Computed minimum optical phonon frequency, lattice parameter c and volume per atom in crystals of space group Pmc2_1 that contain germanium

This table holds 10 crystals of space group Pmc2_1 that contain germanium. The minimum optical phonon frequency, lattice parameter c and volume per atom shown for each were calculated with SevenNet-0 in SevenNet.

```
crystal,min. optical phonon at Γ (cm⁻¹),c (Å),volume per atom (Å³)
Co4Si3Ge,74.7,5.4797,12.1
Ni4Si3Ge,67.7,5.1964,12.6
CoNiSiGe,108.3,5.3041,12.7
Ni2SiGe,89.7,5.2019,12.9
CoPtSiGe,64.5,5.4443,14.2
NiPdSiGe,75.3,5.5328,14.3
Ni3PtGe4,46.6,5.3913,14.4
Ir4Si3Ge,41.6,5.6059,14.9
PtRuSiGe,42.6,5.6907,15.4
PdPtSiGe,23.6,5.7171,16.0
```

The highest minimum optical phonon frequency in the table belongs to CoNiSiGe (108.3 cm⁻¹), the lowest to PdPtSiGe (23.6 cm⁻¹). As a rule, where the minimum optical phonon frequency is higher, the volume per atom is smaller. Compare CoNiSiGe with Co4Si3Ge: with minimum optical phonon frequency values of 108.3 cm⁻¹ and 74.7 cm⁻¹, the minimum optical phonon frequency of CoNiSiGe is higher. Its volume per atom, however, is larger, at 12.7 Å³ against 12.1 Å³. A mean minimum optical phonon frequency of 44.3 cm⁻¹ holds for the 4 crystals that contain platinum, and one of 76.2 cm⁻¹ for all others.